This entry holds the density and mean nearest-neighbour distance of 11 crystals that contain fluorine, as calculated with PET-OMat-S+D3(BJ) in UPET. The mean atomic mass column comes from the formulas, not from the calculations.

| crystal | structure | mean atomic mass (u) | density (g/cm³) | mean nearest-neighbour distance (Å) |
|---|---|---|---|---|
| SiH3F | P2_1/c | 10.02 | 1.24 | 1.5152 |
| NaLi3F4 | Pm-3m | 14.98 | 2.66 | 2.1077 |
| CaClF | P4/nmm | 31.51 | 3.08 | 2.5570 |
| TiF4 | I4/mmm | 24.77 | 3.21 | 1.8584 |
| Li2MnF6 | P4_2/mnm | 20.31 | 3.24 | 1.8784 |
| AsOF | Cc | 36.64 | 3.62 | 1.8114 |
| Rb2NiF6 | Fm-3m | 38.18 | 3.77 | 2.0693 |
| RbMgF3 | cubic perovskite | 33.35 | 4.05 | 2.2148 |
| InCuF4 | C2/m | 42.39 | 4.89 | 2.0569 |
| LuF3 | P-3m1 | 57.99 | 7.07 | 2.1944 |
| HgF2 | rutile | 79.53 | 7.65 | 2.1217 |

The density is highest for HgF2, with 7.65 g/cm³, and lowest for SiH3F, with 1.24 g/cm³. On the whole, the mean atomic mass rises with the density: where the density is higher, the mean atomic mass is mostly higher too. The tendency does not hold for Li2MnF6 and CaClF. Although Li2MnF6 has the higher density, 3.24 g/cm³ compared with 3.08 g/cm³, its mean atomic mass of 20.31 u is lower than the 31.51 u of CaClF. One might expect CaClF to be denser than Li2MnF6, given its heavier atoms. It is less dense because its atoms take up more room: 17.00 Å³ per atom versus 10.40 Å³. With density being mean atomic mass over volume per atom, that is the full explanation.